## Table of longitudinal speed of sound, Debye temperature, elastic constant C44 and Poisson's ratio for crystals of two elements

The table lists the longitudinal speed of sound, Debye temperature, elastic constant C44 and Poisson's ratio of 13 crystals of two elements. I calculated all values with r2SCAN+rVV10 in the unnamed code.

<table>
<tr><th>crystal</th><th>structure</th><th>longitudinal speed of sound (km/s)</th><th>elastic Debye temperature (K)</th><th>C44 (GPa)</th><th>Poisson's ratio</th></tr>
<tr><td>NbIr3</td><td>Cu3Au type</td><td>5.9</td><td>468.17</td><td>273.9</td><td>0.2307</td></tr>
<tr><td>FeIr3</td><td>Cu3Au type</td><td>5.3</td><td>406.89</td><td>222.0</td><td>0.2802</td></tr>
<tr><td>TiC</td><td>rock salt</td><td>10.4</td><td>960.55</td><td>191.4</td><td>0.2048</td></tr>
<tr><td>AlIr</td><td>CsCl type</td><td>5.5</td><td>404.02</td><td>147.0</td><td>0.3081</td></tr>
<tr><td>AlNi</td><td>CsCl type</td><td>6.9</td><td>547.21</td><td>138.2</td><td>0.2963</td></tr>
<tr><td>HfN</td><td>rock salt</td><td>6.1</td><td>514.58</td><td>129.3</td><td>0.2523</td></tr>
<tr><td>SiGe3</td><td>P-4m2</td><td>5.8</td><td>419.96</td><td>72.3</td><td>0.2027</td></tr>
<tr><td>CaPd5</td><td>P6/mmm</td><td>4.9</td><td>324.14</td><td>56.3</td><td>0.3144</td></tr>
<tr><td>Ge3Sn</td><td>P-4m2</td><td>4.7</td><td>311.57</td><td>52.5</td><td>0.2267</td></tr>
<tr><td>LaPd5</td><td>P6/mmm</td><td>4.6</td><td>279.44</td><td>50.5</td><td>0.3494</td></tr>
<tr><td>Mg3Cd</td><td>Cu3Au type</td><td>4.4</td><td>268.79</td><td>26.9</td><td>0.3234</td></tr>
<tr><td>HgSe</td><td>zinc blende</td><td>3.0</td><td>137.15</td><td>19.8</td><td>0.3912</td></tr>
<tr><td>SnTe</td><td>rock salt</td><td>3.7</td><td>231.34</td><td>18.3</td><td>0.2210</td></tr>
</table>

- The highest elastic constant C44 in the table belongs to NbIr3 (273.9 GPa), the lowest to SnTe (18.3 GPa).
- Where the elastic constant C44 is higher, the Debye temperature is mostly higher too.
- Against this trend, FeIr3 has a Debye temperature of 406.89 K, which is lower than the 547.21 K of AlNi, although its elastic constant C44 of 222.0 GPa is higher than the 138.2 GPa of AlNi.